Computed lattice parameter a and density of states near the Fermi level for crystals of space group Immm that contain carbon

The table below lists the lattice parameter a and density of states near the Fermi level of 8 crystals of space group Immm that contain carbon, all calculated with PBEsol in Quantum ESPRESSO.

<table>
<tr><th>crystal</th><th>a (Å)</th><th>DOS within 0.2 eV of the Fermi level (states/eV per atom)</th></tr>
<tr><td>Hf4TiC5</td><td>3.2223</td><td>0.14</td></tr>
<tr><td>ZrHf2C3</td><td>3.2737</td><td>0.15</td></tr>
<tr><td>Hf2TiC3</td><td>3.1937</td><td>0.15</td></tr>
<tr><td>Hf2NbCN2</td><td>3.1843</td><td>0.31</td></tr>
<tr><td>Ta2NbC3</td><td>3.1419</td><td>0.31</td></tr>
<tr><td>Sc3IrC4</td><td>3.4082</td><td>0.33</td></tr>
<tr><td>Sc3RuC4</td><td>3.2783</td><td>0.35</td></tr>
<tr><td>Nb2CrCN2</td><td>3.0641</td><td>0.49</td></tr>
</table>

For lattice parameter a, the extremes are Sc3IrC4 (3.4082 Å), with the largest value, and Nb2CrCN2 (3.0641 Å), with the smallest value. For these crystals, lattice parameter a and density of states near the Fermi level do not follow each other in any clear way. The 3 crystals that contain niobium have a mean lattice parameter a of 3.1301 Å. The rest average 3.2752 Å.